A table of change in volume per atom and distance to the site's neighbours for carbon-doped crystals

The table below lists the change in volume per atom and distance to the site's neighbours of 14 carbon-doped crystals, all calculated with r2SCAN in the unnamed plane-wave code.

```
crystal      crystal structure                     defect  change in volume (%)  mean distance to neighbours (Å)
V5S4                      I4/m  C-doped, cell of 27 atoms                 -1.68                           2.1577
Hf3Ge3N8                  Imm2  C-doped, cell of 28 atoms                  1.35                           2.1559
Li4HN                   I4_1/a  C-doped, cell of 60 atoms                  1.37                           2.1366
InAs               zinc blende  C-doped, cell of 32 atoms                 -3.43                           2.2230
Mo3B2                   P4/mbm  C-doped, cell of 30 atoms                 -0.42                           1.8847
YScInN3                   I4mm  C-doped, cell of 30 atoms                  0.96                           2.3843
Ca4In2N               I4_1/amd  C-doped, cell of 28 atoms                  2.03                           2.4545
Ga6PN5                      Cm  C-doped, cell of 24 atoms                  0.20                           1.9593
Al4Ga4As3P5                 Cm  C-doped, cell of 32 atoms                 -3.13                           2.0341
Hf6O                     P-31c  C-doped, cell of 42 atoms                  0.54                           2.2586
Hf5N4                     R-3m  C-doped, cell of 36 atoms                  0.44                           2.2597
BAs                zinc blende  C-doped, cell of 54 atoms                 -0.34                           2.0720
HfP                   P6_3/mmc  C-doped, cell of 32 atoms                 -1.77                           2.3579
CaPdBN                  P4/nmm  C-doped, cell of 32 atoms                  0.70                           1.4278
```

- If we compare the distance to the site's neighbours with the change in volume per atom, no clear pattern emerges from these crystals.
- A similar distance to the site's neighbours does not guarantee a similar change in volume per atom. For C-doped Al4Ga4As3P5 and C-doped BAs the distance to the site's neighbours is 2.0341 Å and 2.0720 Å, but the change in volume per atom is -3.13 % and -0.34 %.
- The distance to the site's neighbours ranges from 1.4278 Å for C-doped CaPdBN up to 2.4545 Å for C-doped Ca4In2N.